Overview of the calculated band gaps of crystals that contain tin

Calculations with PBE+D3, carried out in GPAW, provided the band gaps of the 16 crystals that contain tin given in the table. The structures used here were obtained from a previous relaxation with PBEsol. Unlike the other columns, the mean atomic mass is not obtained from the calculations but from the formula of each crystal.

| crystal | mean atomic mass (u) | band gap (eV) |
|---|---|---|
| CdAuSn2 (P-3m1) | 136.70 | 0.0 |
| Ag3Sn (Pmmn) | 110.58 | 0.0 |
| Si3Ge2SnC2 (Amm2) | 46.53 | 0.0 |
| CuSn4 (Ccce) | 107.68 | 0.0 |
| CeCuSn (P6_3mc) | 107.46 | 0.0 |
| SnS2 (I4/m) | 60.94 | 0.2 |
| Cs2Sn2Br3Cl3 (P4mm) | 84.93 | 0.8 |
| SiSnSe4 (C2) | 77.11 | 1.0 |
| SnO2 (rutile) | 50.24 | 1.0 |
| GeSn3O8 (C2/m) | 46.40 | 1.0 |
| SiSnS4 (C2) | 45.84 | 1.7 |
| SiGe2SnO8 (C2/m) | 35.00 | 1.9 |
| SnSiO4 (Pmn2_1) | 35.13 | 2.1 |
| SiGeSn2O8 (P3) | 38.84 | 2.7 |
| Si2SnO6 (C222) | 30.10 | 3.3 |
| Si4GeSnO12 (C2) | 27.54 | 3.9 |

A mean band gap of 2.3 eV is obtained for the 7 crystals that contain oxygen, compared with 0.4 eV for the rest. In general, a larger band gap is accompanied by a lower mean atomic mass. This trend is not followed by Cs2Sn2Br3Cl3 and Si3Ge2SnC2. For Cs2Sn2Br3Cl3, the band gap is 0.8 eV and the mean atomic mass is 84.93 u, while for Si3Ge2SnC2 they are 0.0 eV and 46.53 u. Thus the band gap of Cs2Sn2Br3Cl3 is larger, but its mean atomic mass is higher.